Calculated formation energy, volume per atom and density for crystals of space group P3m1 that contain germanium

For 13 crystals of space group P3m1 that contain germanium, the formation energy, volume per atom and density were calculated with PBE, using VASP 6.6.1, and are collected in the following table. The mean atomic mass is not a result of the calculations but follows directly from the formula. The densities here are likely slightly too low, since PBE usually gives volumes slightly larger than measured.

```
crystal      formation energy (eV/atom)  volume per atom (Å³)  density (g/cm³)  mean atomic mass (u)
Ge3Sn4Pb                         0.1046                 32.40              5.8                 112.5
GeSn                             0.0800                 30.10              5.3                  95.7
Ge5Pb3                           0.2164                 29.53              6.9                 123.1
SiGe4Pb3                         0.2209                 28.60              6.8                 117.5
Si3Ge5Sn2                        0.0928                 24.97              4.6                  68.5
ZrSi3Ge4                         0.1500                 23.65              4.1                  58.2
ZrSi5Ge6                         0.1078                 23.01              4.0                  55.6
HgGeAsN                          0.4203                 20.69              7.3                  90.5
CdGePN                           0.1108                 18.77              5.1                  57.5
Si3Ge2Sn3C4                      0.4446                 16.75              5.2                  52.8
MgGeO2                          −1.6645                 15.52              3.4                  32.2
Si5Ge2C3                         0.1353                 13.84              3.9                  32.2
SiGe2C3                          0.1734                 11.62              5.0                  34.9
```

The mean atomic mass and the density broadly rise together: the crystals with a higher mean atomic mass mostly have a higher density. An exception is seen with Si3Ge5Sn2 and Si3Ge2Sn3C4: Si3Ge5Sn2 has the higher mean atomic mass (68.5 u against 52.8 u), yet its density (4.6 g/cm³) is lower than that of Si3Ge2Sn3C4 (5.2 g/cm³). The heavier atoms of Si3Ge5Sn2 would by themselves give a higher density. This is outweighed, however, by a volume per atom of 24.97 Å³, against 16.75 Å³ for Si3Ge2Sn3C4, and since density is mean atomic mass divided by volume per atom, Si3Ge5Sn2 ends up the less dense of the two.